The elastic constant C33 and shear modulus reported here for 9 crystals that contain indium are calculated values. They were obtained with Quantum ESPRESSO 7.5, using PBE+D3(BJ).

```
crystal          C33 (GPa)  shear modulus (GPa)
LiInO2 (P4/nmm)     251.50                45.16
InN (wurtzite)      214.09                52.28
InS (P6_3/mmc)       38.91                16.24
GaInSeS (R3m)        38.87                18.62
In4SeS3 (P3m1)       37.38                15.57
In2SeS (R3m)         35.23                15.69
In2TeSe (R3m)        34.45                14.46
InTe (P-6m2)         31.55                13.63
In2SbI (P6_3mc)      24.13                 6.27
```

The elastic constant C33 ranges from 24.13 GPa for In2SbI to 251.50 GPa for LiInO2. Where the elastic constant C33 is higher, the shear modulus is mostly higher too. An exception to this trend is LiInO2: its elastic constant C33 is higher than that of InN (251.50 GPa vs 214.09 GPa), yet its shear modulus is lower (45.16 GPa vs 52.28 GPa). Averaged over the 4 crystals that contain selenium, the elastic constant C33 is 36.48 GPa. For the other crystals, the average is 112.04 GPa.